Here we look at 12 crystals of two elements. Their maximum atomic spin moment, density and volume per atom were calculated with PBE in Quantum ESPRESSO and are given in the table. The mean atomic mass in the table is not a result of the calculations. It follows directly from the formula.

\begin{tabular}{lrrrrr}
\hline
crystal & structure & max. spin moment of an atom (μB) & density (g/cm³) & volume per atom (Å³) & mean atomic mass (u) \\
\hline
Fe3Pt2 & I4/mmm & 2.89 & 13.7 & 13.49 & 111.5 \\
Fe3Mo & Fm-3m & 2.57 & 8.7 & 12.53 & 65.9 \\
CoRu4 & R-3m & 1.47 & 11.5 & 13.36 & 92.6 \\
FeRh & CsCl type & 3.25 & 9.7 & 13.61 & 79.4 \\
Ni5Pd3 & I4/mmm & 0.85 & 10.0 & 12.72 & 76.6 \\
TiAu3 & I4/mmm & 0.23 & 15.3 & 17.33 & 159.7 \\
FeNi3 & I4/mmm & 2.87 & 8.7 & 11.11 & 58.0 \\
FeNi & P4/nmm & 2.63 & 8.4 & 11.33 & 57.3 \\
FeCo & Cmme & 2.58 & 8.3 & 11.43 & 57.4 \\
CrNi3 & R-3m & 0.44 & 8.6 & 11.01 & 57.0 \\
MnAu & CsCl type & 3.98 & 12.6 & 16.64 & 126.0 \\
V2O3 & Ia-3 & 1.57 & 4.8 & 10.37 & 30.0 \\
\hline
\end{tabular}

- On the whole, the mean atomic mass goes up with the volume per atom: where the volume per atom is larger, the mean atomic mass tends to be higher too.
- The tendency does not hold everywhere. Compare FeRh and Fe3Pt2: the volume per atom is 13.61 Å³ for FeRh and 13.49 Å³ for Fe3Pt2, while the mean atomic mass is 79.4 u for FeRh and 111.5 u for Fe3Pt2, so the mean atomic mass of FeRh is lower.
- The largest volume per atom belongs to TiAu3 (17.33 Å³). The smallest volume per atom belongs to V2O3 (10.37 Å³).
- Averaged over the 4 crystals that contain nickel, the volume per atom is 11.54 Å³. For the rest it is 13.59 Å³.

Volumes calculated with PBE tend to be a little larger than measured, which makes the densities slightly too low.